Crystals of space group Pm: volume per atom and density

The table below lists the volume per atom and density of 9 crystals of space group Pm, calculated with PBEsol in VASP. The mean atomic mass in the table is not a calculated result but follows directly from the chemical formula.

| crystal | volume per atom (Å³) | mean atomic mass (u) | density (g/cm³) |
|---|---|---|---|
| AlGa2InP3N | 18.7 | 48.5 | 4.30 |
| Co6PdIr3 | 12.2 | 103.7 | 14.10 |
| Si3Sn | 23.2 | 50.7 | 3.63 |
| Ag2H2SO | 13.8 | 44.3 | 5.32 |
| TiV3Pd4Si4 | 13.8 | 61.6 | 7.38 |
| In3SbP2 | 28.2 | 88.0 | 5.18 |
| Ni4Pt3IrSi8 | 13.3 | 77.3 | 9.62 |
| Ga3InAs4 | 24.0 | 78.0 | 5.39 |
| Al2In2PN3 | 14.9 | 44.6 | 4.96 |

- Of all crystals listed, In3SbP2 shows the largest volume per atom (28.2 Å³). At the other end of the range stands Co6PdIr3, with 12.2 Å³.
- The density and the volume per atom show a broad tendency to run in opposite directions. Crystals with a higher density mostly have a smaller volume per atom.
- Against this tendency, Ga3InAs4 has a higher density than Al2In2PN3 (5.39 g/cm³ and 4.96 g/cm³) but a larger volume per atom (24.0 Å³ and 14.9 Å³).
- The comparison between Ga3InAs4 and Al2In2PN3 shows that volume per atom alone does not determine density. The atoms of Ga3InAs4 are heavier on average, at 78.0 u as opposed to 44.6 u, and this is why Ga3InAs4 is the denser crystal despite its larger volume per atom.
- In3SbP2 and AlGa2InP3N also depart from the tendency. The density of In3SbP2 is higher (5.18 g/cm³ compared with 4.30 g/cm³), but its volume per atom is larger, at 28.2 Å³ against 18.7 Å³ for AlGa2InP3N.
- Although the atoms of In3SbP2 occupy more volume than those of AlGa2InP3N, In3SbP2 has the higher density. This follows entirely from the mean atomic mass, which is 88.0 u for In3SbP2 and 48.5 u for AlGa2InP3N.
- For the rest of the table the mean volume per atom is 15.3 Å³, whereas for the 4 crystals that contain indium it is 21.4 Å³.